### On the mean nearest-neighbour distance and density of crystals of space group Pmm2 that contain arsenic

This section turns to 6 crystals of space group Pmm2 that contain arsenic, whose mean nearest-neighbour distance and density were computed with SCAN as implemented in VASP and are listed in the table that follows. Unlike the other columns, the mean atomic mass is not calculated but simply follows from the formula of each crystal.

| crystal | mean atomic mass (u) | mean nearest-neighbour distance (Å) | density (g/cm³) |
|---|---|---|---|
| GaInSbAs | 95.3 | 2.586 | 5.554 |
| AlInSbAs | 84.6 | 2.583 | 4.936 |
| AlGaAsN | 46.4 | 2.093 | 4.817 |
| B4AsN3 | 20.0 | 1.644 | 4.378 |
| Mo2AsP | 74.4 | 2.466 | 8.199 |
| BaCaAsI | 94.8 | 2.980 | 3.307 |

In most cases, a crystal whose mean nearest-neighbour distance is larger than that of another also has the higher mean atomic mass of the two, though some pairs depart from this pattern. An exception can be seen in BaCaAsI compared with GaInSbAs, since BaCaAsI has a larger mean nearest-neighbour distance (2.980 Å as opposed to 2.586 Å) but a lower mean atomic mass (94.8 u as opposed to 95.3 u). Of all the crystals listed, BaCaAsI shows the largest mean nearest-neighbour distance (2.980 Å), while the smallest mean nearest-neighbour distance belongs to B4AsN3 (1.644 Å).